# Calculated effective hole mass, band gap and effective electron mass of crystals that contain phosphorus

For 7 crystals that contain phosphorus, the effective hole mass, band gap and effective electron mass were obtained from LDA calculations carried out with Quantum ESPRESSO 7.5, and the results are collected in the following table. Before the calculations, the structures were relaxed with PBEsol. The mean atomic mass is not a result of the calculations but follows directly from the chemical formula.

| crystal | hole mass (mₑ) | band gap (eV) | mean atomic mass (u) | electron mass (mₑ) |
|---|---|---|---|---|
| Al3P2N (Cmc2_1) | 0.6 | 1.81 | 26.2 | 0.354 |
| Al4AsP3 (P-43m) | 0.3 | 1.15 | 34.5 | 0.294 |
| AlP (Pa-3) | 0.3 | 0.99 | 29.0 | 0.188 |
| Ca6As3P (R-3m) | 0.6 | 0.85 | 49.6 | 0.571 |
| GaInP2 (P-4m2) | 0.1 | 0.77 | 61.6 | 0.069 |
| Ga4In3P7 (R3m) | 0.2 | 0.61 | 60.0 | 0.078 |
| B3SbP2 (I-4m2) | 0.3 | 0.44 | 36.0 | 0.335 |

Of all the entries, Al3P2N shows the largest band gap (1.81 eV) and B3SbP2 the smallest (0.44 eV). As a rule, those crystals whose band gap is larger have a mean atomic mass that is lower. An exception is GaInP2 compared with B3SbP2. Its band gap is larger: 0.77 eV versus 0.44 eV. Its mean atomic mass is higher: 61.6 u versus 36.0 u. Averaged over the 3 crystals that contain aluminium, the band gap is 1.32 eV. For the remaining crystals the average is 0.67 eV.